# Crystals that contain boron: formation energy and volume per atom

Consider 11 crystals that contain boron. For each of them, formation energy and volume per atom were calculated with PET-OMat-S, using UPET 0.3.1, and the results are collected in the table.

```
crystal,structure,formation energy (eV/atom),volume per atom (Å³)
Al2B3N5,C2,-1.0945,7.659
RuB2,Pmmn,-0.2673,9.003
CrFeBP,Pmn2_1,-0.2096,9.771
NiW2B2,Immm,-0.4254,10.441
Mo5SiB2,I4/mcm,-0.4140,12.693
LuAu2B2C,I4/mmm,-0.0838,13.704
Y2ScBN4,Pmm2,-0.9179,13.990
In2B2AsN3,Pmm2,0.0874,14.049
B2SbP,R3m,0.1438,14.980
Al2B2SbP3,Fmm2,-0.0821,17.674
Ga3BSb4,R3m,0.1076,26.976
```

Formation energy and volume per atom tend to move together here, a higher formation energy mostly coming with a larger volume per atom. CrFeBP runs against this trend. Its formation energy is higher than that of Y2ScBN4 (-0.2096 eV/atom against -0.9179 eV/atom), yet its volume per atom is smaller (9.771 Å³ against 13.990 Å³). Of all entries, Ga3BSb4 shows the largest volume per atom (26.976 Å³), while Al2B3N5 shows the smallest (7.659 Å³). Splitting the table helps. For the 3 crystals that contain antimony, the mean volume per atom is 19.877 Å³, and for the remaining ones it is 11.414 Å³.